Calculated band gap and formation energy for crystals that contain oxygen

The table below lists the band gap and formation energy of 13 crystals that contain oxygen, all calculated with PBE in VASP 6.6.1.

| crystal | structure | band gap (eV) | formation energy (eV/atom) |
|---|---|---|---|
| ZrHfTi2O8 | C222 | 2.21 | -3.27 |
| Sc2TaNbO8 | Pmma | 2.18 | -3.11 |
| NaLaTi2O6 | I-42m | 2.05 | -3.05 |
| BaZr2SnO6 | I-42m | 2.73 | -2.84 |
| HfMnO3 | R3c | 2.18 | -2.66 |
| CsLiNb2O6 | R3 | 3.96 | -2.57 |
| TiSnO4 | Pnc2 | 2.83 | -2.32 |
| HfNbGe2O8 | I-4m2 | 0.00 | -2.24 |
| SrDyMgSbO6 | F-43m | 0.00 | -2.22 |
| CaV4Cu3O12 | Im-3 | 0.00 | -1.96 |
| LaCrAsO | P4/nmm | 0.00 | -1.79 |
| KHf2AlS5O | Amm2 | 1.07 | -1.51 |
| Na2MnZnO4 | P-6m2 | 0.00 | -1.34 |

Crystals with a larger band gap tend to have a lower formation energy, though this is not a strict rule. The tendency does not hold for CsLiNb2O6 and Sc2TaNbO8. The band gap of CsLiNb2O6 is larger, 3.96 eV compared with 2.18 eV, but its formation energy, -2.57 eV/atom, is higher than that of Sc2TaNbO8, -3.11 eV/atom. Among these crystals, ZrHfTi2O8 has the lowest formation energy, -3.27 eV/atom, while Na2MnZnO4 has the highest formation energy, -1.34 eV/atom. If we split the table into the 3 crystals that contain titanium and the rest, the mean formation energy comes out at -2.88 eV/atom and -2.22 eV/atom respectively.